Calculated mean nearest-neighbour distance, density and formation energy of crystals that contain antimony

The table below lists the mean nearest-neighbour distance, density and formation energy of 8 crystals that contain antimony, calculated with MACE-MPA-0 in MACE. Unlike the other columns, the mean atomic mass is obtained from the formula rather than from the calculations.

```
crystal            mean atomic mass (u)  mean nearest-neighbour distance (Å)  density (g/cm³)  formation energy (eV/atom)
Ca2AlSbO6 (Fm-3m)                    32                               2.0766            4.633                       -2.62
Li2TaSbO6 (R-3)                      41                               1.9998            6.283                       -2.33
Mo2SbS2 (P2_1/m)                     76                               2.4719            6.517                       -0.53
NaSbTe2 (R-3m)                      100                               3.1454            5.129                       -0.48
Al3SbP2 (P3m1)                       44                               2.4169            3.153                       -0.42
Al4Sb2AsP (I-4)                      57                               2.4723            3.738                       -0.33
Al8Sb4AsP3 (R3m)                     54                               2.4640            3.599                       -0.31
SnSbPS6 (R3)                         52                               2.3544            3.851                       -0.08
```

For most pairs of crystals, the one with the higher mean atomic mass also has the larger mean nearest-neighbour distance. Li2TaSbO6 and Ca2AlSbO6 run against this tendency. Li2TaSbO6 has the higher mean atomic mass of the two (41 u and 32 u), while its mean nearest-neighbour distance is smaller (1.9998 Å and 2.0766 Å).